For 10 crystals that contain tin, we calculated the formation energy and bulk modulus with LDA in CP2K, and the results are listed in the table.

```
crystal     structure  formation energy (eV/atom)  bulk modulus (GPa)
TiSnSe2S2        P2/m                      -0.812                45.5
GeSn3            P2/m                       0.050                49.6
SnPb2Te2S       P-3m1                      -0.392                53.6
Ag2HgSnSe4      I-42m                      -0.180                59.2
Ge7Sn           P-43m                       0.033                66.9
CdSnP2          I-42d                      -0.070                68.1
Si4GeSn         I-4m2                       0.085                81.7
Sn3N4           I-43d                       0.008               107.6
Si2SnC          I-42d                       0.319               120.7
Ge5SnC6          P31m                       0.479               187.6
```

In most cases, going to a crystal with a higher bulk modulus also brings a higher formation energy. The tendency does not hold everywhere. Take CdSnP2 and GeSn3: CdSnP2 has the higher bulk modulus, 68.1 GPa against 49.6 GPa, but its formation energy of -0.070 eV/atom is lower than the 0.050 eV/atom of GeSn3. The highest bulk modulus in the table belongs to Ge5SnC6, at 187.6 GPa, and the lowest to TiSnSe2S2, at 45.5 GPa.